VASP 6.6.1 calculations at the PBEsol level were carried out for 8 crystals of space group I4_1/amd that contain oxygen, and the resulting electronic permittivity, birefringence and heat capacity at 300 K are tabulated below.

| crystal | electronic relative permittivity | birefringence, extraordinary less ordinary index | isobaric heat capacity at 300 K (J/(K·mol of atoms)) |
|---|---|---|---|
| SrCu2O2 | 6.20 | -0.092 | 22 |
| HfO2 | 4.14 | -0.025 | 19 |
| LiInO2 | 4.41 | -0.012 | 21 |
| GeO2 | 4.04 | 0.012 | 18 |
| SnSiO4 | 3.91 | 0.016 | 17 |
| LaPO4 | 3.42 | 0.117 | 17 |
| LuNbO4 | 4.13 | 0.158 | 19 |
| YVO4 | 4.32 | 0.210 | 19 |

The electronic permittivity is mostly higher where the heat capacity at 300 K is higher.